**Calculated effective hole mass, minimum direct gap and effective electron mass of single layers**

The table below lists the effective hole mass, minimum direct gap and effective electron mass of 12 single layers, all calculated with GLLB-SC in GPAW. We used structures that had previously been relaxed with r2SCAN+D3(BJ).

```
crystal    hole mass (mₑ)  minimum direct gap (eV)  electron mass (mₑ)
HfS2                  0.3                    3.320               0.464
MgI2                  0.6                    6.700               0.388
HfPtSe2S2             0.4                    1.549               0.403
GaTe                  0.4                    2.332               0.316
Bi3SbTe6              0.6                    1.833               0.112
CdCl2                 1.2                    6.666               0.552
CaH2O2                1.7                    9.312               0.705
BiBr3                 2.9                    5.048               0.583
Hf2TiS6               0.3                    1.438               0.605
MoSe2                 0.6                    2.023               0.500
MgCl2                 1.1                   10.529               0.418
PbI2                  1.3                    4.593               0.296
```

Crystals with a larger minimum direct gap mostly show a larger effective hole mass too, although not every pair need follow this. One departure concerns MgCl2 and BiBr3. With 10.529 eV, MgCl2 has a larger minimum direct gap than BiBr3 with 5.048 eV, but its effective hole mass is smaller: 1.1 mₑ compared with 2.9 mₑ. Looking at the minimum direct gap, the largest value belongs to MgCl2 (10.529 eV) and the smallest to Hf2TiS6 (1.438 eV). Of the crystals listed, 3 contain hafnium. Their minimum direct gap averages 2.102 eV, against 5.448 eV for the remaining ones.